The table lists the refractive indices at 589 nm with excitons of 10 crystals that contain tin, calculated with HSE06+BSE in VASP. All calculations start from structures relaxed with r2SCAN. Mean atomic masses are obtained from the chemical formula, not from the calculations.

| crystal | refractive index at 589 nm, with excitons | mean atomic mass (u) |
|---|---|---|
| Ba3HfSn2O9 (P-3m1) | 2.149 | 64.79 |
| Mg3ZnSn2O8 (R-3m) | 2.024 | 35.98 |
| Ba3ZrSn2O9 (P-3m1) | 2.162 | 58.98 |
| CaMgSn2O6 (R3) | 2.039 | 39.78 |
| Si3SnO8 (Pmmm) | 1.887 | 27.58 |
| Ba3TiSn2O9 (P-3m1) | 2.261 | 56.08 |
| SiGeSn2O8 (Cmmm) | 1.983 | 38.84 |
| TiZn2SnO6 (R3) | 2.292 | 39.33 |
| Si3SnO8 (Immm) | 1.853 | 27.58 |
| Hf3SnO8 (Immm) | 2.078 | 65.18 |

Crystals with a higher mean atomic mass mostly have a higher refractive index at 589 nm with excitons as well. The tendency fails for Hf3SnO8 and TiZn2SnO6. Although Hf3SnO8 has the higher mean atomic mass, 65.18 u against 39.33 u, its refractive index at 589 nm with excitons of 2.078 is lower than the 2.292 of TiZn2SnO6.

Along Ba3TiSn2O9 2.261, Ba3ZrSn2O9 2.162, Ba3HfSn2O9 2.149, where a single element moves down its group, the refractive index at 589 nm with excitons drops at each step. Of the crystals in the table, 3 contain silicon. Their mean refractive index at 589 nm with excitons is 1.908, while the others average 2.144.